The maximum gap near the Fermi level, distance to the site's neighbours and maximum atomic spin moment of 9 point defects in crystals that contain titanium are listed below. They were computed with the unnamed code, using PBEsol.

| crystal | crystal structure | defect | max. gap near the Fermi level (eV) | mean distance to neighbours (Å) | max. spin moment of an atom (μB) |
|---|---|---|---|---|---|
| Sr2Ti3O8 | C2/m | In-doped, cell of 26 atoms | 2.8 | 2.172 | 0.1 |
| NaTi2BiO6 | R3 | In-doped, cell of 40 atoms | 2.4 | 2.091 | 0.1 |
| ZrHf2TiO8 | P-42m | Ta-doped, cell of 48 atoms | 3.3 | 2.153 | 0.2 |
| Ba2TiSnO6 | Amm2 | As-doped, cell of 30 atoms | 0.7 | 2.424 | 0.3 |
| HfTi3O8 | Amm2 | 12.5% F | 2.9 | 1.967 | 0.3 |
| TiO2 | P4_2/mnm | Rh-doped, cell of 48 atoms | 1.1 | 1.977 | 0.5 |
| BaTiO3 | R3m | Rh-doped, cell of 35 atoms | 1.6 | 2.004 | 0.5 |
| SrTiO3 | P4/mmm | 16.7% V, +1.5% biaxial strain in the (001) plane | 1.3 | 1.929 | 0.6 |
| CaTiO3 | Pnma | V-doped, cell of 40 atoms | 1.9 | 1.915 | 0.6 |

As a tendency, the distance to the site's neighbours is smaller in crystals whose maximum atomic spin moment is larger. This does not hold for every pair. Compare As-doped Ba2TiSnO6 with In-doped NaTi2BiO6. The maximum atomic spin moment is larger for As-doped Ba2TiSnO6 (0.3 μB) than for In-doped NaTi2BiO6 (0.1 μB). Still, the distance to the site's neighbours of As-doped Ba2TiSnO6 is larger, at 2.424 Å against 2.091 Å. Of all crystals in the table, As-doped Ba2TiSnO6 has the largest distance to the site's neighbours, at 2.424 Å. The smallest distance to the site's neighbours belongs to V-doped CaTiO3, at 1.915 Å.